Crystals that contain oxygen: refractive index, birefringence and minimum optical phonon frequency

For 9 crystals that contain oxygen we calculated the refractive index, birefringence and minimum optical phonon frequency with PBE+D3(BJ) in VASP, and the results are gathered in the table below.

```
crystal    structure  long-wavelength refractive index  birefringence, extraordinary less ordinary index  min. optical phonon at Γ (cm⁻¹)
Bi2IBrO2        P4mm                               2.7                                             -0.43                               55
BiClO         P4/nmm                               2.5                                             -0.28                               70
AlBiO3          P4mm                               2.4                                             -0.34                               38
CdMoTeO6     P-42_1m                               2.2                                             -0.24                               48
LuScCl2O2       P4mm                               2.1                                             -0.16                               54
HfO2       CdI2 type                               2.0                                             -0.55                              280
MgGeO3          P4mm                               1.9                                             -0.06                              -64
LiHO          P4/nmm                               1.5                                             -0.04                              289
LiPO3            R3m                               1.5                                             -0.12                              -68
```

No clear trend links the minimum optical phonon frequency to the birefringence in the data shown here. LiHO shows the highest minimum optical phonon frequency in this set, 289 cm⁻¹, and LiPO3 the lowest, -68 cm⁻¹. The phonon frequencies below follow the usual convention of writing imaginary values as negative ones, which means that a structure with a negative entry is not stable in this form.